# Young's modulus, volume per atom, Debye temperature and Poisson's ratio of crystals of space group P4mm that contain phosphorus

The table below lists the Young's modulus, volume per atom, Debye temperature and Poisson's ratio of 10 crystals of space group P4mm that contain phosphorus, all calculated with PET-OMat-S in UPET 0.3.1.

| crystal | Young's modulus (GPa) | volume per atom (Å³) | elastic Debye temperature (K) | Poisson's ratio |
|---|---|---|---|---|
| NbCrW2P2 | 301.69 | 14.53 | 449.8 | 0.25 |
| Li4Mn4As3P | 93.26 | 14.58 | 376.8 | 0.26 |
| WMoP2O10 | 175.41 | 12.09 | 541.5 | 0.26 |
| Cr2Cu2AsP | 143.88 | 13.15 | 395.2 | 0.28 |
| Mn2Cu2AsP | 104.88 | 13.07 | 330.9 | 0.32 |
| Ru4GeP | 229.30 | 14.30 | 407.3 | 0.33 |
| Ru4AsP | 213.70 | 14.34 | 391.3 | 0.34 |
| Ru4SbP | 159.74 | 15.53 | 326.7 | 0.36 |
| Ru4BiP | 101.40 | 16.33 | 242.7 | 0.39 |
| Co2Cu2AsP | 72.05 | 12.30 | 262.3 | 0.42 |

The highest Young's modulus in the table belongs to NbCrW2P2, at 301.69 GPa, while Co2Cu2AsP has the lowest, at 72.05 GPa. On the whole, crystals with a higher Debye temperature also tend to have a higher Young's modulus, although the trend is not without exceptions. Li4Mn4As3P and Ru4SbP run against this tendency. Although the Debye temperature of Li4Mn4As3P is higher, 376.8 K as against 326.7 K, its Young's modulus (93.26 GPa) is lower than that of Ru4SbP (159.74 GPa). A further case is WMoP2O10 compared with Ru4GeP: the Debye temperature of WMoP2O10 is higher (541.5 K against 407.3 K), and still its Young's modulus of 175.41 GPa is lower than the 229.30 GPa found for Ru4GeP. Along Ru4AsP 213.70 GPa, Ru4SbP 159.74 GPa, Ru4BiP 101.40 GPa, with only one element changing down its group, the Young's modulus goes down each time. The 3 crystals that contain copper have a mean Young's modulus of 106.94 GPa, compared with 182.07 GPa for the others.